Crystals of two elements compared by minimum direct gaps

Calculations with TPSS, run in Quantum ESPRESSO, supplied the minimum direct gaps of the 7 crystals of two elements collected in the table below. The structures themselves were not optimized in this step but had already been relaxed with r2SCAN. The mean atomic mass listed in the table is not a result of the calculations. It follows directly from the chemical formula.

```
crystal            mean atomic mass (u)  minimum direct gap (eV)
Cs2O (R-3m)                        93.9                     1.74
CaO2 (I4/mmm)                      24.0                     3.38
BP (zinc blende)                   20.9                     3.69
SiC (wurtzite)                     20.0                     4.15
La2O3 (P-3m1)                      65.2                     4.16
SiC (zinc blende)                  20.0                     4.63
LiF (zinc blende)                  13.0                     8.40
```

At one end of the range stands LiF, whose minimum direct gap of 8.40 eV is the largest here. At the other end is Cs2O, with 1.74 eV. The minimum direct gap and the mean atomic mass tend to pull in opposite directions: where the minimum direct gap is larger, the mean atomic mass is usually lower. The comparison between La2O3 and BP breaks the pattern. The minimum direct gap is 4.16 eV for La2O3 and 3.69 eV for BP, but the mean atomic mass of La2O3, 65.2 u, is higher than the 20.9 u found for BP.